Table of work function and density of states near the Fermi level for films that contain cobalt

For 10 films that contain cobalt, the work function and density of states near the Fermi level were calculated with rev-vdW-DF2, using VASP 6.6.1, and are collected in the following table. All structures used here had first been relaxed with PBEsol.

| crystal | crystal structure | film | work function (eV) | DOS within 0.2 eV of the Fermi level (states/eV per atom) |
|---|---|---|---|---|
| Co2Ir7Ru5Si14(110) | – | 15 Å, Co at the surface | 5.077 | 0.503 |
| CoNiSi2(010) | Pmc2_1 | 17.2 Å | 4.463 | 0.416 |
| Co2Cu(001) | P2/m | 18.2 Å | 5.151 | 1.120 |
| CoSi2(110) | fluorite | 9.4 Å | 5.067 | 0.532 |
| CoNiSi4(110) | I4_1/amd | 7.6 Å | 5.171 | 0.379 |
| Fe3CoNiPd(010) | Amm2 | 7.3 Å | 4.845 | 1.038 |
| CoWP(010) | Pnma | 7.4 Å | 5.066 | 0.952 |
| HfCo(110) | CsCl type | 8.8 Å | 4.156 | 0.691 |
| Co2NiSi6(11-20) | P-3m1 | 7.5 Å | 5.190 | 0.531 |
| LiCo2CuSi4(010) | – | 11 Å, Li at the surface | 2.750 | 0.409 |

The density of states near the Fermi level is highest for Co2Cu(001) (1.120 states/eV per atom) and lowest for CoNiSi4(110) (0.379 states/eV per atom). No clear relation between the density of states near the Fermi level and the work function can be seen in this table.